**A table of minimum direct gap, density, formation energy and mean nearest-neighbour distance for crystals that contain cadmium**

Listed below are 13 crystals that contain cadmium with their minimum direct gap, density, formation energy and mean nearest-neighbour distance, each worked out in the unnamed code with r2SCAN.

| crystal | structure | minimum direct gap (eV) | density (g/cm³) | formation energy (eV/atom) | mean nearest-neighbour distance (Å) |
|---|---|---|---|---|---|
| CdCu2SiTe4 | I-42m | 0.7 | 5.77 | −0.232 | 2.595 |
| Cd3Te2S | P3m1 | 0.6 | 5.44 | −0.608 | 2.690 |
| BaCaCd4Sb4 | P2/m | 0.4 | 5.98 | −0.634 | 2.977 |
| Cd4HgSe5 | Imm2 | 0.6 | 5.99 | −0.659 | 2.657 |
| Cd6SeS5 | P-62m | 1.1 | 6.01 | −0.683 | 2.719 |
| Cd2SeS | P4/nmm | 1.1 | 6.44 | −0.694 | 2.715 |
| Zn3CdSe4 | Cm | 1.5 | 5.36 | −0.805 | 2.478 |
| Cd3Cu2Sn3O8 | C2 | 0.9 | 6.71 | −1.095 | 1.990 |
| ZnCdO2 | P-6m2 | 0.5 | 6.44 | −1.264 | 2.128 |
| Zn2CdWO6 | Imm2 | 1.8 | 5.79 | −1.593 | 1.929 |
| MgCdO2 | P3m1 | 1.3 | 5.00 | −1.970 | 2.023 |
| Sr2CdSe2F2 | P-4m2 | 2.4 | 5.15 | −2.706 | 2.564 |
| ZrCdO3 | R-3 | 4.0 | 6.29 | −2.716 | 2.088 |

A larger minimum direct gap mostly goes with a lower formation energy in this table, although the trend is not strict. Not all crystals follow this pattern. The minimum direct gap is larger for Cd6SeS5 (1.1 eV) than for ZnCdO2 (0.5 eV), whereas the formation energy of Cd6SeS5 (−0.683 eV/atom) is higher than that of ZnCdO2 (−1.264 eV/atom). The minimum direct gap ranges from 0.4 eV for BaCaCd4Sb4 up to 4.0 eV for ZrCdO3. Calculations of this kind do not tell us whether all of these crystals can actually be made. Some of them exist only on paper.